## Films that contain germanium: maximum atomic spin moment and work function

Below are calculated maximum atomic spin moment and work function for 7 films that contain germanium. Method: PBEsol, program: SIESTA. Structures: relaxed earlier with PBE, then used as they were.

| crystal | crystal structure | film | max. spin moment of an atom (μB) | work function (eV) |
|---|---|---|---|---|
| Ni6PtGe(111) | – | 8 Å, Ge at the surface | 0.54 | 4.79 |
| MnGe(001) | P2_13 | 4.8 Å | 2.89 | 4.59 |
| MnCoGe(11-20) | P6_3/mmc | 6.1 Å | 3.26 | 4.59 |
| MnGaGe(100) | P4/nmm | 5.9 Å | 3.01 | 4.52 |
| FeGe(001) | P2_13 | 4.7 Å | 2.19 | 4.47 |
| LaMn2Ge2(101) | I4/mmm | 7.6 Å | 3.15 | 4.27 |
| CrMoSiGe(001) | P2_1 | 9.7 Å | 2.01 | 4.14 |

I don't see any clear relation between maximum atomic spin moment and work function in this table. The largest maximum atomic spin moment belongs to MnCoGe(11-20) (3.26 μB), the smallest to Ni6PtGe(111) (0.54 μB).